The following table collects calculated values of the maximum shift of a host atom and defect formation energy for 12 point defects in crystals that contain tantalum. Each value was obtained with PET-OMat-S, as implemented in UPET.

```
crystal    crystal structure                                                             defect  max. shift of a host atom (Å)  defect formation energy (eV)
TaCu3S4                P-43m                                 S-on-Cu antisite, cell of 32 atoms                           0.92                          1.38
Hf2TaNbN4               P3m1                                       Nb vacancy, cell of 31 atoms                           0.08                          1.83
Ta3Al5                  Pmmm                         Al vacancy (site 3 of 4), cell of 31 atoms                           0.08                          1.36
TiTaAl2                 C2/m  Ta-on-Al antisite (next to 4 Al, 4 Ta and 4 Ti), cell of 36 atoms                           0.04                          0.76
Ta2N                   P-31m                                   H interstitial, cell of 28 atoms                           0.01                          0.18
TaTeS                  F-43m                                       Te vacancy, cell of 23 atoms                           0.22                          1.26
YTaO4                   P2/c                                   H interstitial, cell of 25 atoms                           0.22                          1.39
TaNb2P3                P-6m2                P vacancy (next to 3 Nb and 3 Ta), cell of 23 atoms                           0.05                          4.31
TaNb3P4                   Pm                         Nb vacancy (site 2 of 3), cell of 31 atoms                           1.15                          2.49
Hf2Ta3C5                C2/m                         Ta vacancy (site 2 of 2), cell of 29 atoms                           0.13                          5.03
LiTaO3                   R3c                                Ta-on-Li antisite, cell of 40 atoms                           0.14                          3.65
ScTaPb2O6               Amm2                                  Sc interstitial, cell of 31 atoms                           2.59                          0.72
```

The defect formation energy does not follow the maximum shift of a host atom in any evident way. The defect formation energy ranges from 0.18 eV for the H interstitial in Ta2N to 5.03 eV for the Ta vacancy in Hf2Ta3C5.